Data set: films with (11-20) faces and their ionisation energy and electron affinity

This exercise uses calculated data for 7 films with (11-20) faces. The table gives ionisation energy and electron affinity, obtained with PBE+D3 in CP2K 2026.2. The geometries used here come from an earlier relaxation with r2SCAN.

```
crystal          crystal structure             film  ionisation energy (eV)  electron affinity (eV)
Si2GeSn(11-20)                 R3m  8.3 Å, H-capped                     4.6                    3.28
MgZnO2(11-20)                 R-3m            6.0 Å                     5.0                    4.05
Al2InSb3(11-20)               P3m1            8.9 Å                     4.8                    3.95
SrZn2N2(11-20)               P-3m1            5.4 Å                     3.3                    3.26
ZnHgTeSe(11-20)                R3m            8.6 Å                     5.3                    4.30
AlSb(11-20)               wurtzite            6.5 Å                     5.0                    4.41
KHgAs(11-20)              P6_3/mmc            4.5 Å                     2.7                    1.63
```

There is a general trend between the ionisation energy and the electron affinity. It is not strict, but a higher ionisation energy mostly means a larger electron affinity. ZnHgTeSe(11-20) and AlSb(11-20) run against this tendency. Although ZnHgTeSe(11-20) has the higher ionisation energy (5.3 eV, compared with 5.0 eV for AlSb(11-20)), its electron affinity of 4.30 eV is smaller than the 4.41 eV of AlSb(11-20).